All 11 crystals of space group Pm-3m in the table were calculated in UPET with PET-OMat-S, and the shear modulus, volume per atom and elastic constant C44 given are the resulting values.

\begin{tabular}{lrrr}
\hline
crystal & shear modulus (GPa) & volume per atom (Å³) & C44 (GPa) \\
\hline
Sr3PCl3 & 22.1 & 31.69 & 16.0 \\
GaIn3Br3 & 17.8 & 30.78 & 11.9 \\
TlMo3N & 103.7 & 14.76 & 86.1 \\
Ti3TlN & 36.9 & 14.97 & 36.4 \\
Nb15In & 19.0 & 18.54 & 9.9 \\
ZrRu3C & 162.9 & 13.69 & 158.8 \\
Zr4C3N & 162.1 & 12.82 & 151.1 \\
Zr4CN3 & 149.1 & 12.36 & 127.5 \\
Mg4N & 38.5 & 17.16 & 50.8 \\
Mg3H3N & 66.3 & 10.74 & 69.6 \\
K3SF & 14.6 & 26.46 & 10.4 \\
\hline
\end{tabular}

Of all the entries, Sr3PCl3 comes out with the largest volume per atom (31.69 Å³) and Mg3H3N with the smallest volume per atom (10.74 Å³). The volume per atom and the shear modulus run roughly against each other in this table, in that a larger volume per atom usually comes with a lower shear modulus. This does not hold for ZrRu3C and Mg3H3N. The volume per atom of ZrRu3C is larger (13.69 Å³ against 10.74 Å³), but its shear modulus of 162.9 GPa is higher than the 66.3 GPa of Mg3H3N. Likewise, Sr3PCl3 and K3SF do not follow the trend. The volume per atom of Sr3PCl3 is larger, at 31.69 Å³ against 26.46 Å³ for K3SF, yet the shear modulus of Sr3PCl3, 22.1 GPa, is higher than that of K3SF, 14.6 GPa. TlMo3N and Ti3TlN have almost the same volume per atom (14.76 Å³ and 14.97 Å³), but their shear modulus differs clearly: 103.7 GPa against 36.9 GPa. Of the crystals in the table, 6 contain nitrogen. Their mean volume per atom is 13.80 Å³, while that of the others is 24.23 Å³.